The table below lists longitudinal speed of sound and band gap for 9 crystals that contain arsenic, calculated with PBE+D3(BJ) in CP2K.

| crystal | structure | longitudinal speed of sound (km/s) | band gap (eV) |
|---|---|---|---|
| Al3As2N | I-4m2 | 6.41 | 0.3 |
| LiZnAs | half-Heusler | 5.01 | 0.7 |
| AlInSbAs | Pmm2 | 4.32 | 0.2 |
| In3As2N | I-4m2 | 4.20 | 0.0 |
| AgAsS2 | R-3m | 4.67 | 0.2 |
| Sr3BiAs | Pm-3m | 3.57 | 0.0 |
| Cd2AsCl | P3m1 | 2.89 | 0.0 |
| Ga3AsP2 | Imm2 | 5.67 | 1.2 |
| AlIn2As3 | I-4m2 | 4.45 | 0.2 |

In most pairs of crystals, the one with the higher longitudinal speed of sound also has the larger band gap. Compare Al3As2N and LiZnAs: Al3As2N has the higher longitudinal speed of sound (6.41 km/s, 5.01 km/s), yet its band gap of 0.3 eV is smaller than that of LiZnAs, 0.7 eV. The highest longitudinal speed of sound in the table belongs to Al3As2N at 6.41 km/s, the lowest to Cd2AsCl at 2.89 km/s.